For 13 point defects in crystals that contain iron, the maximum atomic spin moment and density of states near the Fermi level were calculated with PBEsol using VASP 6.6.1, and the results are collected in the following table.

| crystal | crystal structure | defect | max. spin moment of an atom (μB) | DOS within 0.4 eV of the Fermi level (states/eV per atom) |
|---|---|---|---|---|
| Fe2Ni5Pt | Cmmm | 25% Ru | 2.968 | 1.10 |
| FePd3 | Cu3Au type | Ru-doped, cell of 32 atoms | 3.281 | 1.08 |
| Fe2N | P-31m | 5.56% Al | 1.665 | 1.02 |
| InFe3C | Pm-3m | 25% Al | 1.113 | 1.00 |
| MnFeNi2 | Pmmm | Ti-doped, cell of 32 atoms | 2.837 | 0.97 |
| Fe7Co4Ni3 | P4/mmm | 14.3% Zn | 2.755 | 0.96 |
| Fe2Ni3Pt3 | Pmm2 | Fe vacancy (site 2 of 2), cell of 31 atoms | 3.025 | 0.92 |
| FeNi2Pd | P4/mmm | Ni-on-Pd antisite, cell of 32 atoms | 3.010 | 0.92 |
| FeCo | CsCl type | As-doped, cell of 32 atoms | 2.656 | 0.90 |
| FeB | Cmcm | 25% Cr | 1.458 | 0.73 |
| FeAgO2 | R-3m | 14.3% Mn | 2.415 | 0.60 |
| FeCu2Se2S | P3m1 | Cu vacancy (next to 3 S), cell of 35 atoms | 2.581 | 0.57 |
| Ba2NbFeO6 | P4/mmm | 16.7% F | 3.493 | 0.30 |

In this table, the density of states near the Fermi level and the maximum atomic spin moment show no clear relation to each other. The maximum atomic spin moment ranges from 1.113 μB for InFe3C with 25% Al to 3.493 μB for Ba2NbFeO6 with 16.7% F.